**Calculated ionisation energy, minimum direct gap and electron affinity for films that contain aluminium**

Recorded below are the ionisation energy, minimum direct gap and electron affinity of 10 films that contain aluminium. Every value was calculated with HSE06@PBE using GPAW. Geometries were taken from a prior relaxation with PBEsol.

| crystal | crystal structure | film | ionisation energy (eV) | minimum direct gap (eV) | electron affinity (eV) |
|---|---|---|---|---|---|
| Al3P2N(110) | – | 12 Å, N at the surface | 5.3 | 1.32 | 3.95 |
| Al3SbAs2(100) | Imm2 | 8.3 Å | 5.6 | 1.92 | 3.89 |
| Al4GaAs5(010) | Imm2 | 10.1 Å | 5.6 | 2.09 | 4.23 |
| AlBN2(11-20) | R3m | 4.3 Å | 5.7 | 2.42 | 3.30 |
| AlGa2As2P(100) | I-4m2 | 4.0 Å | 5.8 | 2.43 | 3.41 |
| Al5As4P(010) | Cm | 4.0 Å | 6.1 | 2.87 | 3.45 |
| AlP(11-20) | wurtzite | 5.8 Å | 6.3 | 2.28 | 4.23 |
| GaAl3N4(11-20) | P3m1 | 4.7 Å | 6.3 | 3.04 | 3.23 |
| AlGa2N3(010) | Imm2 | 14.2 Å | 6.8 | 3.49 | 3.36 |
| LiAlBr4(100) | Cmmm | 16.8 Å | 7.0 | 1.99 | 4.98 |

The minimum direct gap ranges from 1.32 eV for Al3P2N(110) to 3.49 eV for AlGa2N3(010). On the whole, the electron affinity is smaller where the minimum direct gap is larger.

The tendency fails for AlP(11-20) relative to Al3SbAs2(100): the minimum direct gap is larger for AlP(11-20) (2.28 eV, as against 1.92 eV), whereas the electron affinity is larger (4.23 eV, as against 3.89 eV). Another exception is found for Al5As4P(010) and AlBN2(11-20). The minimum direct gap of Al5As4P(010) (2.87 eV) is larger than that of AlBN2(11-20) (2.42 eV), whereas the electron affinity of Al5As4P(010), at 3.45 eV, is larger than the 3.30 eV obtained for AlBN2(11-20). The 4 crystals that contain gallium have a mean minimum direct gap of 2.76 eV, the remainder one of 2.13 eV.